Computed maximum gap near the Fermi level and maximum atomic spin moment for point defects in crystals that contain fluorine

The following table summarizes the maximum gap near the Fermi level and maximum atomic spin moment calculated for 19 point defects in crystals that contain fluorine, where every calculation used PBEsol in Quantum ESPRESSO 7.5.

```
crystal     crystal structure                                                            defect  max. gap near the Fermi level (eV)  max. spin moment of an atom (μB)
CaF2                 fluorite                                      Ca vacancy, cell of 23 atoms                                 7.4                              0.18
NaPF6                     R-3                                      Na vacancy, cell of 31 atoms                                 7.3                              0.08
NaF                 rock salt                                      Na vacancy, cell of 31 atoms                                 6.3                              0.09
Mg3ZnF8                  C2/m                                                          16.7% Na                                 5.9                              0.22
LiF                 rock salt                                        Zn-doped, cell of 54 atoms                                 5.4                              0.22
SrF2                     Pnma                                         O-doped, cell of 24 atoms                                 5.0                              0.88
MgF2                 P4_2/mnm  O-doped, −1% biaxial strain in the (001) plane, cell of 24 atoms                                 4.9                              0.77
TlPF6                    R-3m                                        Pb-doped, cell of 32 atoms                                 4.9                              0.37
AlF3                     R-3c                                        Co-doped, cell of 32 atoms                                 4.1                              3.01
RbF                 rock salt                                         O-doped, cell of 32 atoms                                 4.1                              0.92
PbF2                     R-3m  O-doped, −3% biaxial strain in the (111) plane, cell of 24 atoms                                 3.4                              0.45
KMgF3        cubic perovskite                                        Sb-doped, cell of 35 atoms                                 3.1                              0.16
Tl2SiF6                 Fm-3m                                        Zn-doped, cell of 36 atoms                                 2.6                              0.21
CsCdF3       cubic perovskite                                                           8.33% O                                 2.6                              0.78
Mg3NiF8                  P2/m                                                           6.25% O                                 2.5                              1.73
Na6S2ClO8F              Fm-3m                                       S vacancy, cell of 35 atoms                                 2.2                              1.33
MnF2                 P4_2/mnm                                        Cu-doped, cell of 24 atoms                                 1.7                              4.10
Mg3FeF8                  Cmmm                         F vacancy (site 3 of 3), cell of 23 atoms                                 1.0                              3.30
LiMnF3                    R-3                                        Ni-doped, cell of 40 atoms                                 0.9                              4.09
```

In general, a larger maximum gap near the Fermi level goes along with a smaller maximum atomic spin moment in this set. Not all pairs follow the trend. For O-doped SrF2, the maximum gap near the Fermi level is larger than for Zn-doped Tl2SiF6 (5.0 eV against 2.6 eV), while the maximum atomic spin moment of O-doped SrF2 (0.88 μB) is larger than that of Zn-doped Tl2SiF6 (0.21 μB). An additional exception appears for O-doped MgF2 and Sb-doped KMgF3, where the larger maximum gap near the Fermi level belongs to O-doped MgF2 (4.9 eV, as opposed to 3.1 eV) even though the maximum atomic spin moment of O-doped MgF2 is larger (0.77 μB compared with 0.16 μB). The maximum gap near the Fermi level is largest for the Ca vacancy in CaF2 (7.4 eV) and smallest for Ni-doped LiMnF3 (0.9 eV).